## Calculated values of change in volume per atom, distance to the site's neighbours and maximum atomic spin moment: point defects in crystals that contain nitrogen

Calculated change in volume per atom, distance to the site's neighbours and maximum atomic spin moment are given below for 13 point defects in crystals that contain nitrogen. All values were obtained with r2SCAN using VASP.

| crystal | crystal structure | defect | change in volume (%) | mean distance to neighbours (Å) | max. spin moment of an atom (μB) |
|---|---|---|---|---|---|
| Ge2SiN4 | I-42d | B-doped, cell of 28 atoms | -2.4 | 1.597 | 0.097 |
| Si5SnN8 | Pm | O-doped, cell of 28 atoms | -0.8 | 1.651 | 0.195 |
| Ga3InN4 | P3m1 | 16.7% Mn | 0.6 | 1.993 | 3.797 |
| Si3Ge3N8 | C2 | Nb-doped, cell of 28 atoms | 2.6 | 1.998 | 0.703 |
| Zn3MoN4 | Pmn2_1 | C-doped, cell of 32 atoms | 0.5 | 2.024 | 0.256 |
| ScAl2N3 | Cm | 5.56% C | 0.9 | 2.043 | 0.321 |
| AlN | rock salt | Fe-doped, cell of 32 atoms | 1.2 | 2.077 | 3.945 |
| AlIn3N4 | Pm | C-doped, cell of 32 atoms | 0.8 | 2.126 | 0.290 |
| YGa2InN4 | I-4 | Ca-doped, cell of 32 atoms | 0.2 | 2.325 | 0.168 |
| Y6ScAlN8 | C2/m | 12.5% C | 2.4 | 2.403 | 0.317 |
| Y2Sc2AlN5 | Cm | 25% Pb | 5.8 | 2.536 | 0.176 |
| NaNO3 | R-3c | Hg-doped, cell of 40 atoms | 3.8 | 2.590 | 0.415 |
| NaSi2N3 | Cmc2_1 | 16.7% Cd | 1.3 | 2.597 | 0.318 |

On the whole, the change in volume per atom tends to be larger where the distance to the site's neighbours is larger. The tendency does not hold for Ca-doped YGa2InN4 and Nb-doped Si3Ge3N8. Although Ca-doped YGa2InN4 has a larger distance to the site's neighbours (2.325 Å, against 1.998 Å for Nb-doped Si3Ge3N8), its change in volume per atom of 0.2 % is smaller than the 2.6 % of Nb-doped Si3Ge3N8. The distance to the site's neighbours ranges from 1.597 Å for B-doped Ge2SiN4 to 2.597 Å for NaSi2N3 with 16.7% Cd.